**Data set of crystals with the hcp structure: density and lattice parameter c**

Each row of the table is one of 13 crystals with the hcp structure, and the columns give its density and lattice parameter c. The numbers were calculated in VASP 6.6.1 with TPSS.

| crystal | density (g/cm³) | c (Å) |
|---|---|---|
| Rh | 12.3 | 4.3648 |
| Mg | 1.8 | 5.1866 |
| Zr | 6.6 | 5.1572 |
| Nb | 8.4 | 5.1895 |
| Sn | 7.3 | 5.3429 |
| Ir | 22.2 | 4.4426 |
| Ru | 12.3 | 4.2852 |
| Y | 4.6 | 5.6463 |
| La | 6.4 | 6.0638 |
| Cr | 7.5 | 4.4195 |
| Ta | 16.3 | 5.0843 |
| Hf | 13.5 | 5.0223 |
| Pd | 11.8 | 4.5989 |

As a rule, the density is lower where the lattice parameter c is larger. This is a tendency, not a strict law. Ta and Cr are an example where the tendency fails: the lattice parameter c of Ta is larger (5.0843 Å against 4.4195 Å), and still its density, 16.3 g/cm³, is higher than the 7.5 g/cm³ found for Cr. With lattice parameters c of 4.4426 Å and 4.4195 Å, Ir and Cr are nearly alike in this respect. Their densities, however, are 22.2 g/cm³ and 7.5 g/cm³.